The table below lists the maximum atomic spin moment, volume per atom, Fermi velocity and density of 10 crystals with the half-Heusler structure. All values were calculated with LDA in GPAW.

```
crystal,max. spin moment of an atom (μB),volume per atom (Å³),mean Fermi velocity (×10⁵ m/s),density (g/cm³)
MnPtSb,3.6,18.7,8.07,10.98
MnCoSb,2.8,15.1,3.88,8.65
MnPdSb,3.6,18.5,8.63,8.49
MnNiSb,3.4,15.8,7.02,8.25
CoRuSi,0.7,13.1,1.95,7.94
TiFeSb,0.4,16.2,1.87,7.69
CoMoSi,0.0,13.5,1.86,7.49
AlCoRu,1.4,14.7,2.10,7.06
AlCoNi,1.1,12.9,1.63,6.22
VNiSi,0.6,12.9,1.53,5.89
```

The Fermi velocity mostly follows the maximum atomic spin moment, so that a larger maximum atomic spin moment tends to come with a higher Fermi velocity. One exception is AlCoNi compared with TiFeSb: its maximum atomic spin moment is larger, 1.1 μB against 0.4 μB, but its Fermi velocity of 1.63 ×10⁵ m/s is lower than the 1.87 ×10⁵ m/s of TiFeSb. A further exception concerns VNiSi and CoMoSi. VNiSi has the larger maximum atomic spin moment of the two (0.6 μB against 0.0 μB), yet its Fermi velocity of 1.53 ×10⁵ m/s is lower than the 1.86 ×10⁵ m/s of CoMoSi. If only the 4 crystals that contain manganese are considered, the mean maximum atomic spin moment is 3.4 μB. The remaining crystals give a mean of 0.7 μB.